Table of maximum zone-centre phonon frequency without LO shift, minimum optical phonon frequency, volume per atom and formation energy: crystals of space group Imm2

We calculated maximum zone-centre phonon frequency without LO shift, minimum optical phonon frequency, volume per atom and formation energy for 6 crystals of space group Imm2 with PET-OMAD-S, running UPET. The values follow.

\begin{tabular}{lrrrr}
\hline
crystal & max. phonon at Γ, no LO shift (cm⁻¹) & min. optical phonon at Γ (cm⁻¹) & volume per atom (Å³) & formation energy (eV/atom) \\
\hline
Al2Ga3Sb4N & 373 & -52.20 & 23.972 & -0.03 \\
InB2PN2 & 1216 & 40.76 & 16.369 & -0.51 \\
ScGaInN3 & 568 & -97.17 & 11.130 & -0.64 \\
Al5Sb3As2 & 344 & 57.01 & 26.464 & -0.23 \\
Ga2In3As2N3 & 520 & 12.78 & 17.832 & -0.04 \\
GeSb2Te2S2 & 294 & -107.71 & 27.265 & -0.08 \\
\hline
\end{tabular}

Maximum zone-centre phonon frequency without LO shift and volume per atom tend to move in opposite directions in this table. The tendency fails for InB2PN2 and ScGaInN3: maximum zone-centre phonon frequency without LO shift 1216 cm⁻¹ against 568 cm⁻¹, volume per atom 16.369 Å³ against 11.130 Å³. The crystal with the higher maximum zone-centre phonon frequency without LO shift, InB2PN2, has the larger volume per atom. The volume per atom averages 15.110 Å³ among the 3 crystals that contain indium and 25.900 Å³ among the rest. Volume per atom ranges from 11.130 Å³ for ScGaInN3 to 27.265 Å³ for GeSb2Te2S2. Where the phonon table shows a negative frequency, the frequency is imaginary and the structure is not stable in this form.